Below are 8 oxygen vacancies. For each, defect formation energy, outward shift of the neighbours and maximum shift of a host atom were computed with MACE-MPA-0+D3(BJ) in MACE 0.3.16.

```
crystal     crystal structure                                                                 defect  defect formation energy (eV)  mean outward shift of neighbours (Å)  max. shift of a host atom (Å)
ZrHf2SnO8                Pmmm                    O vacancy (next to 2 Hf and 1 Zr), cell of 23 atoms                           6.0                                 0.057                           0.08
La2SeO2                  C2/m   O vacancy, +1% biaxial strain in the (10-10) plane, cell of 29 atoms                           6.6                                 0.148                           0.16
BaSr2Ti3O9              P-3m1                              O vacancy (site 2 of 2), cell of 29 atoms                           5.3                                 0.165                           0.17
ZrHfSi2O8               I-4m2                              O vacancy (site 1 of 2), cell of 35 atoms                           5.8                                -0.170                           0.20
ZnO                  P4_2/mnm     O vacancy, +3% biaxial strain in the (001) plane, cell of 31 atoms                           4.3                                -0.230                           0.31
HfO2                CdI2 type                                            O vacancy, cell of 26 atoms                           5.6                                 0.261                           0.31
HfSnO4                   Cmmm                    O vacancy (next to 2 Hf and 1 Sn), cell of 23 atoms                           5.2                                -0.118                           0.72
CdH2O2                  P-3m1  O vacancy, −1.6% biaxial strain in the (0001) plane, cell of 44 atoms                           3.8                                -1.163                           1.16
```

Maximum shift of a host atom and defect formation energy run in opposite directions, as a rule. A larger maximum shift of a host atom mostly comes with a lower defect formation energy. The O vacancy in La2SeO2 breaks the tendency. With 0.16 Å, its maximum shift of a host atom is larger than the 0.08 Å of the O vacancy in ZrHf2SnO8. Its defect formation energy of 6.6 eV is higher than the 6.0 eV of the O vacancy in ZrHf2SnO8. At the top for defect formation energy stands the O vacancy in La2SeO2, with 6.6 eV. At the bottom stands the O vacancy in CdH2O2, with 3.8 eV. Defects are treated as neutral. Atoms are exchanged with the pure elements, and the energies refer to that.